# Calculated formation energy and volume per atom for crystals that contain indium

For 20 crystals that contain indium we calculated the formation energy and volume per atom with PBE, using CP2K, and the results are collected in the table below. The mean atomic mass is not a result of the calculations but follows directly from the formula.

```
crystal         structure  formation energy (eV/atom)  volume per atom (Å³)  mean atomic mass (u)
Zr2InTlO6            Amm2                     -2.2790                  21.1                    60
AlGaInAs3              Cm                     -0.3365                  25.7                    73
Al2Ga2InSb5           R3m                     -0.1584                  31.5                    92
ScInGeTe4            Cmme                     -0.4570                  30.9                   106
Al2Ga2InAs5           R3m                     -0.3797                  25.0                    68
Ti2InS3             P-3m1                     -1.1457                  19.6                    51
AlGaIn2S6           P-6m2                     -0.6404                  21.5                    52
Ga2InSbN2            Imm2                     -0.0379                  17.8                    67
AlIn4As3N2            R3m                      0.0786                  22.7                    74
In5BiSb4              R3m                     -0.0819                  37.5                   127
In3AsP2                Cm                     -0.2529                  27.7                    80
GaIn5SbP5            P3m1                     -0.2171                  27.3                    77
AlIn3Bi2As2            Cm                     -0.0958                  33.0                   117
Al3InN4             Pm-3m                     -0.6038                   9.9                    31
ZnGaInTe4             I-4                     -0.3970                  33.4                   109
AlInSbN              P3m1                      0.0245                  22.4                    69
Ga5InSb2As4            Pm                     -0.2336                  27.0                    84
Al3In3Sb2As2P2         Cm                     -0.2847                  27.4                    73
YSc4AlIn2N8            Pm                     -1.2079                  12.0                    40
Al2In2Sb3As          Cmm2                     -0.1872                  31.6                    90
```

There is a general tendency for the volume per atom to be larger where the mean atomic mass is higher. ScInGeTe4 and Al2In2Sb3As run against this tendency. Although the mean atomic mass of ScInGeTe4 is higher, 106 u as against 90 u, its volume per atom (30.9 Å³) is smaller than that of Al2In2Sb3As (31.6 Å³). For the 5 crystals that contain nitrogen, the mean volume per atom comes to 17.0 Å³, and for the rest it comes to 28.0 Å³. In5BiSb4 stands out with the largest volume per atom, 37.5 Å³, whereas the smallest value, 9.9 Å³, is found for Al3InN4.